Calculated maximum gap near the Fermi level, change in volume per atom and distance to the site's neighbours of point defects in crystals that contain molybdenum

The table collects the calculated maximum gap near the Fermi level, change in volume per atom and distance to the site's neighbours of 8 point defects in crystals that contain molybdenum, obtained with r2SCAN+D3(BJ) as implemented in VASP.

```
crystal    crystal structure                      defect  max. gap near the Fermi level (eV)  change in volume (%)  mean distance to neighbours (Å)
WMoS4                   Pmma   P-doped, cell of 24 atoms                               0.567                 -0.78                           2.4070
Mo2Se3S                P-3m1  Nb-doped, cell of 36 atoms                               0.267                  0.56                           2.5065
MoS2                     R3m                    5.56% As                               0.762                 -0.61                           2.5310
Mo4Se5S3                  Cm                       10% P                               0.394                 -1.54                           2.3946
WMoSe4                 P-6m2   P-doped, cell of 24 atoms                               0.581                 -1.23                           2.3988
Mo2SeS3               P2_1/m  Cl-doped, cell of 24 atoms                               0.612                 -0.58                           2.5299
Mo2TeSe3               P-6m2  Cl-doped, cell of 36 atoms                               0.601                 -1.37                           2.4704
W3MoSe4S4                 Pm  Cl-doped, cell of 24 atoms                               0.804                 -0.10                           2.5196
```

A broad positive relation between distance to the site's neighbours and maximum gap near the Fermi level is seen: the crystals with a larger distance to the site's neighbours mostly show a larger maximum gap near the Fermi level. One deviation is seen for Nb-doped Mo2Se3S compared with P-doped WMoSe4: the distance to the site's neighbours is larger for Nb-doped Mo2Se3S (2.5065 Å) than for P-doped WMoSe4 (2.3988 Å), whereas the maximum gap near the Fermi level of Nb-doped Mo2Se3S (0.267 eV) is smaller than that of P-doped WMoSe4 (0.581 eV). The maximum gap near the Fermi level is largest for Cl-doped W3MoSe4S4 (0.804 eV) and smallest for Nb-doped Mo2Se3S (0.267 eV).